Comparing minimum direct gaps across crystals of three elements

For this part of the report we calculated the minimum direct gaps of 11 crystals of three elements using PBE+D3 in PySCF, and the results are collected in the table. All crystal structures come from an earlier relaxation with PBE. The mean atomic mass column is simply worked out from each formula.

```
crystal	mean atomic mass (u)	minimum direct gap (eV)
BaLiP (P-6m2)	58.41	0.759
Sr2H3I (P-3m1)	50.86	2.927
LiCuCl2 (P4/mmm)	35.35	1.463
BaClF (P4/nmm)	63.93	5.807
GeSiC2 (P-4m2)	31.18	1.941
SrClF (P4/nmm)	47.36	5.922
CaClF (P4/nmm)	31.51	6.130
GaAlP2 (Pmn2_1)	39.66	1.675
Bi2SeO2 (I4/mmm)	105.79	1.331
K6BrCl5 (P2/m)	40.98	4.738
GaAlN2 (P3m1)	31.18	2.619
```

The minimum direct gap ranges from 0.759 eV for BaLiP up to 6.130 eV for CaClF. In this table we could not see any clear relation between the mean atomic mass and the minimum direct gap. Although CaClF and GaAlN2 are very close in mean atomic mass, at 31.51 u and 31.18 u, their minimum direct gaps of 6.130 eV and 2.619 eV are far apart.